Results on maximum atomic spin moment and band gap on the k-point mesh for crystals of four elements

For 13 crystals of four elements, maximum atomic spin moment and band gap on the k-point mesh were calculated with VASP at the r2SCAN level, and the results are collected below. Relaxation of the structures had been done with PBE+U before this step. A gap below 0.1 eV counts as zero. The column of mean atomic masses follows from each formula and needs no calculation.

```json
[
  {"crystal": "Na2MnP2O7 (Imma)", "mean atomic mass (u)": 22.90, "max. spin moment of an atom (μB)": 4.5, "gap on the k-point mesh (eV)": 2.32},
  {"crystal": "K2V2MnO7 (P-42_1m)", "mean atomic mass (u)": 28.92, "max. spin moment of an atom (μB)": 4.4, "gap on the k-point mesh (eV)": 1.80},
  {"crystal": "CsHfFeF7 (Cmcm)", "mean atomic mass (u)": 50.02, "max. spin moment of an atom (μB)": 3.7, "gap on the k-point mesh (eV)": 1.37},
  {"crystal": "Na2CrCuF6 (Pnnm)", "mean atomic mass (u)": 27.55, "max. spin moment of an atom (μB)": 2.9, "gap on the k-point mesh (eV)": 1.33},
  {"crystal": "Na2FeS2O6 (C2/m)", "mean atomic mass (u)": 23.81, "max. spin moment of an atom (μB)": 3.6, "gap on the k-point mesh (eV)": 1.20},
  {"crystal": "Li3Fe2CoO6 (C2/m)", "mean atomic mass (u)": 23.95, "max. spin moment of an atom (μB)": 4.1, "gap on the k-point mesh (eV)": 1.19},
  {"crystal": "CsRb2MnF6 (P-1)", "mean atomic mass (u)": 47.28, "max. spin moment of an atom (μB)": 3.8, "gap on the k-point mesh (eV)": 0.98},
  {"crystal": "Li2VCoF7 (Imma)", "mean atomic mass (u)": 23.34, "max. spin moment of an atom (μB)": 2.8, "gap on the k-point mesh (eV)": 0.84},
  {"crystal": "YV3CuO8 (P3m1)", "mean atomic mass (u)": 33.33, "max. spin moment of an atom (μB)": 1.1, "gap on the k-point mesh (eV)": 0.42},
  {"crystal": "Y2MgCrO6 (P2_1/c)", "mean atomic mass (u)": 35.01, "max. spin moment of an atom (μB)": 2.0, "gap on the k-point mesh (eV)": 0.29},
  {"crystal": "Rb2CrAg3O4 (Ibam)", "mean atomic mass (u)": 61.05, "max. spin moment of an atom (μB)": 1.9, "gap on the k-point mesh (eV)": 0.00},
  {"crystal": "Cd2FeNi3O8 (R-3m)", "mean atomic mass (u)": 41.77, "max. spin moment of an atom (μB)": 3.9, "gap on the k-point mesh (eV)": 0.00},
  {"crystal": "Li4VReO6 (C2/c)", "mean atomic mass (u)": 30.08, "max. spin moment of an atom (μB)": 1.7, "gap on the k-point mesh (eV)": 0.00}
]
```

- Where the band gap on the k-point mesh is larger, the maximum atomic spin moment is usually larger too.
- The trend does not hold for Na2CrCuF6 and Cd2FeNi3O8. Although Na2CrCuF6 has the larger band gap on the k-point mesh (1.33 eV against 0.00 eV), its maximum atomic spin moment is smaller: 2.9 μB against 3.9 μB.
- The 3 crystals that contain manganese have a mean band gap on the k-point mesh of 1.70 eV, and the others one of 0.66 eV.